Outward shift of the neighbours and density of states near the Fermi level of point defects in crystals that contain molybdenum

Listed below are the outward shift of the neighbours and density of states near the Fermi level of 11 point defects in crystals that contain molybdenum. All values were obtained from calculations with rVV10 in the unnamed code.

| crystal | crystal structure | defect | mean outward shift of neighbours (Å) | DOS within 0.4 eV of the Fermi level (states/eV per atom) |
|---|---|---|---|---|
| TaWMo2S8 | Pmm2 | Ta-on-Mo antisite (site 1 of 2), cell of 24 atoms | 0.03 | 0.319 |
| Mo4Te5Se3 | Pm | Mo vacancy (site 2 of 4), cell of 23 atoms | 0.08 | 0.331 |
| WMoTe4 | Pm | W-on-Te antisite (site 6 of 8), cell of 24 atoms | -0.16 | 0.362 |
| WMo3Te6Se2 | – | W-on-Te antisite (site 3 of 6), sheet, cell of 24 atoms | -0.03 | 0.377 |
| TaWMoS6 | P3m1 | Mo vacancy, cell of 35 atoms | 0.08 | 0.377 |
| V2Mo2Te7Se | P3m1 | Te vacancy (site 6 of 7), cell of 35 atoms | 0.49 | 0.394 |
| ReMo3Te8 | Pmm2 | Te vacancy (site 4 of 4), cell of 23 atoms | -0.09 | 0.414 |
| TiMoSe2S2 | P3m1 | Se-on-Mo antisite, cell of 24 atoms | 0.12 | 0.444 |
| TaMoSe4 | Cm | Se vacancy (site 1 of 4), cell of 35 atoms | 0.21 | 0.479 |
| NbMoS4 | P-6m2 | Mo vacancy, cell of 23 atoms | 0.10 | 0.556 |
| ZrMoTe4 | P2_1/m | Zr vacancy, cell of 23 atoms | -0.08 | 0.573 |

The density of states near the Fermi level and the outward shift of the neighbours do not appear to be related in any clear way here. Of the crystals listed, the Zr vacancy in ZrMoTe4 has the highest density of states near the Fermi level, at 0.573 states/eV per atom, and the Ta-on-Mo antisite in TaWMo2S8 the lowest, at 0.319 states/eV per atom.